This table gives calculated values of the Poisson's ratio, entropy at 298 K and bulk modulus for 9 crystals of space group P-3m1 that contain gold. The calculations used PET-OMAD-S and were carried out in UPET.

| crystal | Poisson's ratio | entropy at 298 K (J/(K·mol of atoms)) | bulk modulus (GPa) |
|---|---|---|---|
| InAuPd2 | 0.3850 | 41.35 | 142.3 |
| Sc3AuRh2 | 0.3754 | 37.55 | 128.7 |
| InAg2Au | 0.3664 | 45.09 | 103.5 |
| Sc3Au2Pt | 0.3419 | 44.67 | 119.6 |
| Sc3Au2Rh | 0.3407 | 40.70 | 117.9 |
| Y3CuAu2 | 0.3283 | 47.93 | 84.5 |
| Y3Cu2Au | 0.3174 | 45.32 | 78.8 |
| KAu3Se2 | 0.3045 | 51.05 | 15.0 |
| CsAu3Se2 | 0.2790 | 52.92 | 10.5 |

As a rule, though with some deviations, the crystals whose Poisson's ratio is higher are also those whose bulk modulus is higher. InAg2Au and Sc3Au2Pt do not follow the tendency. The Poisson's ratio is 0.3664 for InAg2Au and 0.3419 for Sc3Au2Pt, so higher for InAg2Au, while the bulk modulus of InAg2Au (103.5 GPa) is lower than that of Sc3Au2Pt (119.6 GPa). The bulk modulus ranges from 10.5 GPa for CsAu3Se2 to 142.3 GPa for InAuPd2.